### Crystals of space group Pc that contain nitrogen: mean nearest-neighbour distance and band gap

Listed here are 8 crystals of space group Pc that contain nitrogen with their mean nearest-neighbour distance and band gap, calculated with PBEsol in VASP.

| crystal | mean nearest-neighbour distance (Å) | band gap (eV) |
|---|---|---|
| MgZnSi2N4 | 1.821 | 3.504 |
| ZnCd2WN4 | 1.986 | 1.452 |
| ScGaInN3 | 2.014 | 1.258 |
| AlGaIn2As2N2 | 2.114 | 0.000 |
| ZrHf2BCN | 2.280 | 0.000 |
| GaInAsN | 2.142 | 0.000 |
| Zr2TaNbC2N2 | 2.217 | 0.000 |
| AlGaIn2N4 | 1.975 | 0.876 |

ZrHf2BCN has the largest mean nearest-neighbour distance, at 2.280 Å, and MgZnSi2N4 the smallest, at 1.821 Å. In general, a larger mean nearest-neighbour distance goes with a smaller band gap, with some exceptions. The tendency does not hold for ZnCd2WN4 and AlGaIn2N4. Although the mean nearest-neighbour distance of ZnCd2WN4 is larger (1.986 Å against 1.975 Å), its band gap is larger (1.452 eV against 0.876 eV).